### Table of maximum gap near the Fermi level and maximum atomic spin moment for point defects in crystals that contain oxygen

Calculated data: maximum gap near the Fermi level and maximum atomic spin moment of 10 point defects in crystals that contain oxygen. Method: RPBE. Program: VASP 6.6.1. The calculations use structures relaxed beforehand with PBEsol.

```
crystal    crystal structure                                                                 defect  max. gap near the Fermi level (eV)  max. spin moment of an atom (μB)
Ta3NbO10                Amm2                             Ta vacancy (site 1 of 3), cell of 27 atoms                               1.251                              0.96
TiGeO4                  Cmmm                                           Ge vacancy, cell of 23 atoms                               1.572                              0.83
GeO2                P4_12_12                                              N-doped, cell of 24 atoms                               1.844                              0.59
ZrHf2TiO8                 Pm                                             Ta-doped, cell of 24 atoms                               3.173                              0.52
MgZn2O3                I-4m2  Mg vacancy, −2.4% biaxial strain in the (001) plane, cell of 29 atoms                               1.680                              0.21
Li2TaNbO6                 R3                                       F interstitial, cell of 41 atoms                               3.215                              0.15
ScGa2InO6                 R3                                             Hg-doped, cell of 40 atoms                               2.314                              0.14
SiCO4                 C222_1                                              B-doped, cell of 24 atoms                               6.623                              0.14
GePbB2O6                 R-3                                             Zn-doped, cell of 40 atoms                               3.390                              0.14
Na3SbO3                I-43m                                      Li interstitial, cell of 29 atoms                               2.367                              0.03
```

The largest maximum atomic spin moment is that of the Ta vacancy in Ta3NbO10, at 0.96 μB. The smallest maximum atomic spin moment is that of the Li interstitial in Na3SbO3, at 0.03 μB. Maximum gap near the Fermi level and maximum atomic spin moment tend to move in opposite directions. Where the maximum gap near the Fermi level is larger, the maximum atomic spin moment is mostly smaller. An example that breaks the trend is Ta-doped ZrHf2TiO8, whose maximum gap near the Fermi level of 3.173 eV is larger than the 2.314 eV of Hg-doped ScGa2InO6, but whose maximum atomic spin moment of 0.52 μB is larger than the 0.14 μB of Hg-doped ScGa2InO6.